Calculation of maximum gap near the Fermi level and maximum shift of a host atom for point defects in crystals that contain cadmium

For 7 point defects in crystals that contain cadmium, the maximum gap near the Fermi level and maximum shift of a host atom were calculated with PBE using the unnamed code, and the values are given below.

```
crystal     crystal structure                                                                   defect  max. gap near the Fermi level (eV)  max. shift of a host atom (Å)
MgCdSe2                   R3m                                      Cd-on-Mg antisite, cell of 28 atoms                               1.191                           0.08
GaInCdSe4                 I-4                                        Li interstitial, cell of 36 atoms                               1.108                           0.16
Zn4Cd4Te7S                 Cm                               Zn vacancy (site 2 of 4), cell of 31 atoms                               0.923                           0.26
Zn2CdSe3                 P3m1                               Cd vacancy (site 1 of 2), cell of 47 atoms                               0.806                           0.25
CrAl3Cd2S8               R-3m                                         N interstitial, cell of 29 atoms                               0.731                           0.64
CdS                     I-4m2  S interstitial, +2% biaxial strain in the (001) plane, cell of 33 atoms                               0.640                           1.09
Cd3Hg2SeS4                R3m                                         S interstitial, cell of 31 atoms                               0.201                           1.53
```

For the Cd-on-Mg antisite in MgCdSe2 a maximum gap near the Fermi level of 1.191 eV was obtained, the largest in the set, and for the S interstitial in Cd3Hg2SeS4 one of 0.201 eV, the smallest. A tendency is seen for the maximum gap near the Fermi level to fall as the maximum shift of a host atom rises: a larger maximum shift of a host atom mostly goes with a smaller maximum gap near the Fermi level. An exception is found in the Zn vacancy in Zn4Cd4Te7S and the Cd vacancy in Zn2CdSe3: the maximum shift of a host atom of the Zn vacancy in Zn4Cd4Te7S is larger (0.26 Å against 0.25 Å), yet its maximum gap near the Fermi level is larger (0.923 eV against 0.806 eV). For the 4 entries that contain sulfur, the mean maximum gap near the Fermi level comes to 0.624 eV. The other entries give a mean of 1.035 eV.